Using VASP at the LDA level, we calculated the lattice parameter a, Fermi velocity and density of 8 crystals of the WC type. The table summarizes the results.

| crystal | a (Å) | mean Fermi velocity (×10⁵ m/s) | density (g/cm³) |
|---|---|---|---|
| LuY | 3.48 | 3.0 | 7.8 |
| ZrHf | 3.13 | 3.0 | 10.5 |
| MgZn | 3.00 | 11.0 | 4.4 |
| AlAg | 2.90 | 9.9 | 7.1 |
| InN | 3.19 | 4.1 | 8.4 |
| AlMo | 2.81 | 5.9 | 6.8 |
| MoC | 2.88 | 5.8 | 8.9 |
| TaC | 3.01 | 3.9 | 14.3 |

- LuY has the largest lattice parameter a in the table at 3.48 Å, while AlMo has the smallest at 2.81 Å.
- In most cases, the lattice parameter a is smaller where the Fermi velocity is higher.
- Compared with AlMo, MgZn has a higher Fermi velocity, 11.0 ×10⁵ m/s against 5.9 ×10⁵ m/s, and nevertheless a larger lattice parameter a, 3.00 Å against 2.81 Å.